Exercise: comparing density of states near the Fermi level and work function across films with (100) faces

In this exercise we look at 17 films with (100) faces. For each one, the density of states near the Fermi level and work function were calculated with PBEsol, using VASP 6.6.1.

```json
[
  {"crystal": "HfTi2(100)", "crystal structure": "C2/m", "film": "7.3 Å", "DOS within 0.2 eV of the Fermi level (states/eV per atom)": 1.789, "work function (eV)": 4.567},
  {"crystal": "TiTa(100)", "crystal structure": "Cmmm", "film": "4.9 Å", "DOS within 0.2 eV of the Fermi level (states/eV per atom)": 1.375, "work function (eV)": 3.686},
  {"crystal": "ScZnPd(100)", "crystal structure": "Cmcm", "film": "6.4 Å", "DOS within 0.2 eV of the Fermi level (states/eV per atom)": 0.785, "work function (eV)": 4.002},
  {"crystal": "LaRu2As2(100)", "crystal structure": "I4/mmm", "film": "6.3 Å", "DOS within 0.2 eV of the Fermi level (states/eV per atom)": 0.762, "work function (eV)": 4.056},
  {"crystal": "Hf2Pd(100)", "crystal structure": "I4/mmm", "film": "6.5 Å", "DOS within 0.2 eV of the Fermi level (states/eV per atom)": 0.726, "work function (eV)": 3.546},
  {"crystal": "WMoN2(100)", "crystal structure": "Pmm2", "film": "4.3 Å", "DOS within 0.2 eV of the Fermi level (states/eV per atom)": 0.703, "work function (eV)": 4.340},
  {"crystal": "RuO2(100)", "crystal structure": "P4_2/mnm", "film": "11.2 Å", "DOS within 0.2 eV of the Fermi level (states/eV per atom)": 0.588, "work function (eV)": 5.692},
  {"crystal": "Ga3Co(100)", "crystal structure": "P4_2/mnm", "film": "9.3 Å", "DOS within 0.2 eV of the Fermi level (states/eV per atom)": 0.558, "work function (eV)": 4.407},
  {"crystal": "Cr2SbAs(100)", "crystal structure": "Pmn2_1", "film": "3.6 Å", "DOS within 0.2 eV of the Fermi level (states/eV per atom)": 0.535, "work function (eV)": 4.941},
  {"crystal": "Rh3Te2(100)", "crystal structure": "Cmcm", "film": "7.4 Å", "DOS within 0.2 eV of the Fermi level (states/eV per atom)": 0.531, "work function (eV)": 4.582},
  {"crystal": "TiNiSi2(100)", "crystal structure": "–", "film": "8 Å, Ti at the surface", "DOS within 0.2 eV of the Fermi level (states/eV per atom)": 0.454, "work function (eV)": 4.347},
  {"crystal": "Ir2RuSi6(100)", "crystal structure": "I4/mmm", "film": "7.9 Å", "DOS within 0.2 eV of the Fermi level (states/eV per atom)": 0.429, "work function (eV)": 4.929},
  {"crystal": "Mg2Al10Cd3(100)", "crystal structure": "–", "film": "7 Å, Mg at the surface", "DOS within 0.2 eV of the Fermi level (states/eV per atom)": 0.427, "work function (eV)": 3.685},
  {"crystal": "Na2AlTlSi2(100)", "crystal structure": "–", "film": "8 Å, Tl at the surface", "DOS within 0.2 eV of the Fermi level (states/eV per atom)": 0.398, "work function (eV)": 3.685},
  {"crystal": "Ga3Ir(100)", "crystal structure": "P4_2/mnm", "film": "13.0 Å", "DOS within 0.2 eV of the Fermi level (states/eV per atom)": 0.386, "work function (eV)": 4.785},
  {"crystal": "TaNb3O8(100)", "crystal structure": "Cmmm", "film": "10.4 Å", "DOS within 0.2 eV of the Fermi level (states/eV per atom)": 0.367, "work function (eV)": 3.885},
  {"crystal": "Ga3Sb2N(100)", "crystal structure": "I-4m2", "film": "7.8 Å", "DOS within 0.2 eV of the Fermi level (states/eV per atom)": 0.170, "work function (eV)": 4.288}
]
```

Comparing work function with density of states near the Fermi level, we find no clear relation between the two in this table. If we pick out the 3 crystals that contain ruthenium, their mean work function is 4.892 eV, compared with 4.196 eV for the remaining ones. Reading down the work function column, RuO2(100) has the largest value at 5.692 eV, and Hf2Pd(100) has the smallest at 3.546 eV.